# Crystals that contain carbon: calculated c-axis product of resistivity and mean free path, c-axis Drude plasma energy and density

The values of c-axis product of resistivity and mean free path, c-axis Drude plasma energy and density below were calculated, not measured. They cover 8 crystals that contain carbon and were obtained with r2SCAN in the unnamed plane-wave code.

```
crystal,c-axis product of resistivity and mean free path (×10⁻¹⁶ Ω m²),c-axis Drude plasma energy (eV),density (g/cm³)
WGeC2 (P-4m2),11.4,5.15,9.1
YNi2B2C (I4/mmm),11.4,4.38,6.2
Zr2NbCN2 (P-3m1),12.6,5.83,7.3
TaNb2WC2 (P3m1),13.7,4.73,11.7
Ti2VC2N (I4mm),14.0,3.92,5.4
HfNbC2 (P-3m1),16.8,4.45,9.8
Zr2TiC3 (P-3m1),25.8,3.53,6.1
CaGaC (P4/nmm),47.2,1.75,3.8
```

Where the c-axis Drude plasma energy is higher, the c-axis product of resistivity and mean free path is usually smaller. The tendency does not hold for TaNb2WC2 and YNi2B2C. TaNb2WC2 has a higher c-axis Drude plasma energy (4.73 eV vs. 4.38 eV). Its c-axis product of resistivity and mean free path is nonetheless larger (13.7 ×10⁻¹⁶ Ω m² vs. 11.4 ×10⁻¹⁶ Ω m²).